**Table of band gap and density for crystals of space group C2**

This table contains calculated band gap and density for 12 crystals of space group C2. Method: r2SCAN. Program: unnamed code.

```json
[
  {"crystal": "In2Ag2TeSe3", "band gap (eV)": 0.42, "density (g/cm³)": 5.7},
  {"crystal": "Li2Nb2N3F3", "band gap (eV)": 1.83, "density (g/cm³)": 4.2},
  {"crystal": "AgAuPb3", "band gap (eV)": 0.00, "density (g/cm³)": 11.7},
  {"crystal": "MgSi2SnO7", "band gap (eV)": 4.39, "density (g/cm³)": 4.2},
  {"crystal": "TiNiSi2Ge2", "band gap (eV)": 0.00, "density (g/cm³)": 5.9},
  {"crystal": "Al2Ga4As3P3", "band gap (eV)": 1.73, "density (g/cm³)": 4.2},
  {"crystal": "Li2In2SeS3", "band gap (eV)": 2.50, "density (g/cm³)": 3.7},
  {"crystal": "Al3Ga2InSb4P2", "band gap (eV)": 0.62, "density (g/cm³)": 4.6},
  {"crystal": "Al2Ga2GeSb2Te", "band gap (eV)": 0.98, "density (g/cm³)": 4.7},
  {"crystal": "Si2SnO6", "band gap (eV)": 4.09, "density (g/cm³)": 3.6},
  {"crystal": "Ni3Pd3C2", "band gap (eV)": 0.00, "density (g/cm³)": 9.5},
  {"crystal": "AgAuSn3", "band gap (eV)": 0.00, "density (g/cm³)": 9.2}
]
```

The density is highest for AgAuPb3 (11.7 g/cm³) and lowest for Si2SnO6 (3.6 g/cm³). A larger band gap mostly goes with a lower density in this set. An exception is MgSi2SnO7: its band gap is larger than that of Li2In2SeS3 (4.39 eV against 2.50 eV), but its density is higher (4.2 g/cm³ against 3.7 g/cm³). Among the 3 crystals that contain silver, the density averages 8.9 g/cm³. The other crystals average 5.0 g/cm³. Whether each of these crystals can be synthesized is not established by these calculations, and some are known only as hypothetical structures.